Table of change in volume per atom, distance to the site's neighbours and density of states near the Fermi level for point defects in crystals that contain tantalum

This table collects change in volume per atom, distance to the site's neighbours and density of states near the Fermi level for 8 point defects in crystals that contain tantalum, all obtained from PBE+D3(BJ) calculations in the unnamed plane-wave code.

```
crystal     crystal structure                      defect  change in volume (%)  mean distance to neighbours (Å)  DOS within 0.4 eV of the Fermi level (states/eV per atom)
TaWSe3S                  P3m1   P-doped, cell of 24 atoms                −0.012                             2.44                                                       0.39
TaW2MoS8                 Pmm2   P-doped, cell of 24 atoms                −0.234                             2.45                                                       0.28
HfTaSeS3                 P3m1  Nb-doped, cell of 24 atoms                −2.312                             2.48                                                       0.39
TaSnSe4                 P-3m1                    6.25% As                −0.567                             2.59                                                       0.31
TaW3Se4S4                P3m1  Sc-doped, cell of 36 atoms                 1.609                             2.61                                                       0.33
TaMoSe4                 P-6m2  Br-doped, cell of 24 atoms                 1.016                             2.67                                                       0.25
TaPt3Se6S2                 Pm  Sb-doped, cell of 36 atoms                 0.220                             2.73                                                       0.26
TaW3Te2S6                P3m1  As-doped, cell of 36 atoms                −1.066                             2.79                                                       0.24
```

P-doped TaWSe3S and P-doped TaW2MoS8 have nearly the same distance to the site's neighbours (2.44 Å and 2.45 Å) but clearly different densities of states near the Fermi level (0.39 states/eV per atom and 0.28 states/eV per atom). The distance to the site's neighbours and the density of states near the Fermi level tend to move in opposite directions. Where the distance to the site's neighbours is larger, the density of states near the Fermi level is mostly lower. The tendency does not hold for Sc-doped TaW3Se4S4 and P-doped TaW2MoS8. Although Sc-doped TaW3Se4S4 has the larger distance to the site's neighbours, 2.61 Å against 2.45 Å, its density of states near the Fermi level of 0.33 states/eV per atom is higher than the 0.28 states/eV per atom of P-doped TaW2MoS8.